# Crystals that contain selenium compared by mean nearest-neighbour distance and formation energy

The table below lists the calculated mean nearest-neighbour distance and formation energy of 6 crystals that contain selenium. All values were obtained with PBE+D3(BJ)+SOC in the unnamed code.

| crystal | mean nearest-neighbour distance (Å) | formation energy (eV/atom) |
|---|---|---|
| Al8Te2Se3S3 (P3m1) | 2.46 | -0.61 |
| ReMoSe2S2 (P-6m2) | 2.47 | -0.55 |
| Al6In2Te2Se3S3 (P3m1) | 2.51 | -0.55 |
| Al4In4Te2Se3S3 (P3m1) | 2.56 | -0.51 |
| AlIn7Te2Se3S3 (P3m1) | 2.63 | -0.46 |
| In8Te2Se3S3 (P3m1) | 2.66 | -0.45 |

Of all entries, Al8Te2Se3S3 shows the smallest mean nearest-neighbour distance, 2.46 Å, and In8Te2Se3S3 the largest, 2.66 Å. The formation energy and the mean nearest-neighbour distance tend to rise together: a higher formation energy usually comes with a larger mean nearest-neighbour distance.